The following table gives calculated band gap and lattice parameter a for 7 crystals of space group P-43m. The calculations used SG4 and were carried out with VASP. Unlike the other columns, the mean atomic mass is obtained from the formula alone.

<table>
<tr><th>crystal</th><th>band gap (eV)</th><th>mean atomic mass (u)</th><th>a (Å)</th></tr>
<tr><td>Ga3InSb4</td><td>0.000</td><td>101.38</td><td>6.21</td></tr>
<tr><td>Hg3PbTe4</td><td>0.000</td><td>164.92</td><td>6.70</td></tr>
<tr><td>ZnHg3Te4</td><td>0.000</td><td>147.19</td><td>6.40</td></tr>
<tr><td>Ga3InAs4</td><td>0.155</td><td>77.96</td><td>5.76</td></tr>
<tr><td>MgBe7C4</td><td>0.772</td><td>11.29</td><td>4.48</td></tr>
<tr><td>Mg3HgTe4</td><td>1.181</td><td>97.99</td><td>6.45</td></tr>
<tr><td>Ga3InP4</td><td>1.220</td><td>55.99</td><td>5.54</td></tr>
</table>

The band gap falls steadily down the group in the series Ga3InP4 1.220 eV, Ga3InAs4 0.155 eV, Ga3InSb4 0.000 eV. In general, a larger band gap is accompanied by a lower mean atomic mass, with some exceptions. One case that departs from this is Mg3HgTe4, whose band gap of 1.181 eV exceeds the 0.155 eV of Ga3InAs4, while its mean atomic mass of 97.99 u is higher than the 77.96 u of Ga3InAs4.